Here we turn to 10 crystals of space group Pmn2_1. Their minimum optical phonon frequency and volume per atom, as listed in the table, come from calculations with PET-OMat-S performed in UPET 0.3.1.

```
crystal   min. optical phonon at Γ (cm⁻¹)  volume per atom (Å³)
MoSiGe                              115.4                  15.2
Rh2SiGe                             109.7                  14.8
V3O2F4                               95.2                  12.1
CoPdGe2                              86.6                  14.9
FeMoAs2                              83.4                  15.5
HfPtSi2                              73.1                  15.7
PtIrSiGe                             60.6                  15.6
NiPt2Ge                              59.6                  15.2
AuPdGe2                              40.9                  18.0
CoAgGe2                              39.2                  16.9
```

A higher minimum optical phonon frequency generally goes along with a smaller volume per atom in this table. Counter to this trend, the minimum optical phonon frequency of MoSiGe (115.4 cm⁻¹) is higher than that of V3O2F4 (95.2 cm⁻¹), and yet the volume per atom of MoSiGe (15.2 Å³) is larger than that of V3O2F4 (12.1 Å³).

Averaged over the 7 crystals that contain germanium, the volume per atom is 15.8 Å³, whereas the others average 14.4 Å³. The volume per atom ranges from 12.1 Å³ for V3O2F4 to 18.0 Å³ for AuPdGe2.